Minimum direct gaps across a set of crystals of three elements

For 9 crystals of three elements, the table gives the minimum direct gaps obtained from WC calculations in GPAW 26.7.0. All calculations start from structures previously relaxed with r2SCAN. Mean atomic masses in the table follow directly from the formulas and are not results of the calculations.

| crystal | structure | mean atomic mass (u) | minimum direct gap (eV) |
|---|---|---|---|
| Hg2Pb3S5 | C2/m | 118.31 | 0.54 |
| Be5HgTe6 | Cm | 84.27 | 1.89 |
| BiOF | P4/nmm | 81.33 | 3.13 |
| Rb2SnCl6 | Fm-3m | 55.82 | 2.42 |
| WMoO6 | Cmm2 | 46.97 | 1.10 |
| SiGeO4 | P-3m1 | 27.45 | 3.95 |
| AlNO4 | I-4 | 17.50 | 6.54 |
| AlBN2 | P3m1 | 16.45 | 5.09 |
| AlB2N3 | Imm2 | 15.10 | 3.25 |

- The minimum direct gap ranges from 0.54 eV for Hg2Pb3S5 to 6.54 eV for AlNO4.
- Crystals with a higher mean atomic mass mostly have a smaller minimum direct gap.
- With a mean atomic mass of 81.33 u, BiOF exceeds WMoO6 (46.97 u) in this respect, yet the minimum direct gap of BiOF, 3.13 eV, is larger than that of WMoO6, 1.10 eV.
- Also at odds with the tendency are AlNO4 and AlB2N3. With 17.50 u against 15.10 u, AlNO4 has the higher mean atomic mass, while its minimum direct gap is larger (6.54 eV compared with 3.25 eV for AlB2N3).
- The 3 crystals that contain aluminium have a mean minimum direct gap of 4.96 eV, the others one of 2.17 eV.